### Calculated volume per atom, refractive index and band gap, crystals that contain thorium

The table lists the volume per atom, refractive index and band gap of 7 crystals that contain thorium. All values were calculated with PBEsol in the unnamed code.

```
crystal	structure	volume per atom (Å³)	long-wavelength refractive index	band gap (eV)
ThPbI5Br	Cc	42.57	2.4	2.32
ThPbI2Br4	Cc	38.76	2.2	2.75
Th2Pb2IBr11	P1	36.75	2.1	2.95
ThPbBr6	P-31c	36.03	2.1	3.07
ThZr2O6	C2/m	14.44	2.1	4.39
ThZrTiO6	Cm	13.59	2.2	3.28
ThTi2O6	C2/m	12.70	2.4	2.99
```

At the two ends of the range of band gap stood ThZr2O6 with 4.39 eV and ThPbI5Br with 2.32 eV. In most pairs of crystals, the one with the larger band gap had the smaller volume per atom. ThZr2O6 and ThTi2O6 did not fit this. The band gap of ThZr2O6 was larger (4.39 eV against 2.99 eV), but its volume per atom, 14.44 Å³, was larger than the 12.70 Å³ of ThTi2O6. Although Th2Pb2IBr11 and ThTi2O6 were close in band gap, at 2.95 eV and 2.99 eV, their volumes per atom of 36.75 Å³ and 12.70 Å³ were clearly apart.